Films with (100) faces: surface energy, work function and density of states near the Fermi level

We calculated the surface energy, work function and density of states near the Fermi level of 10 films with (100) faces. The method was PBEsol, and the program was Quantum ESPRESSO 7.5.

| crystal | crystal structure | film | surface energy (J/m²) | work function (eV) | DOS within 0.2 eV of the Fermi level (states/eV per atom) |
|---|---|---|---|---|---|
| NbWO4(100) | P-42_1m | 7.4 Å | 1.37 | 4.83 | 0.15 |
| RuB2(100) | Pmmn | 8.5 Å | 2.90 | 5.14 | 0.29 |
| W2MoSi6(100) | C2/m | 15.6 Å | 2.77 | 4.52 | 0.34 |
| CaN2(100) | I4/mmm | 10.6 Å | 0.64 | 2.59 | 0.45 |
| NiCu2Ag(100) | I-4m2 | 7.4 Å | 1.70 | 4.74 | 0.64 |
| TaMoN(100) | P4/nmm | 7.7 Å | 3.52 | 4.04 | 0.67 |
| HfTiSi2(100) | Pmn2_1 | 3.7 Å | 2.18 | 4.21 | 0.72 |
| CoReB(100) | Pnma | 5.6 Å | 3.81 | 5.34 | 0.80 |
| TiSi2(100) | Cmcm | 5.3 Å | 2.32 | 4.43 | 0.82 |
| ScCu2PS2(100) | I4/mmm | 3.7 Å | 0.81 | 5.79 | 1.39 |

The work function of ScCu2PS2(100) is the largest in this set, at 5.79 eV. At the other end, CaN2(100) has a work function of 2.59 eV. No clear trend links the density of states near the Fermi level to the work function here.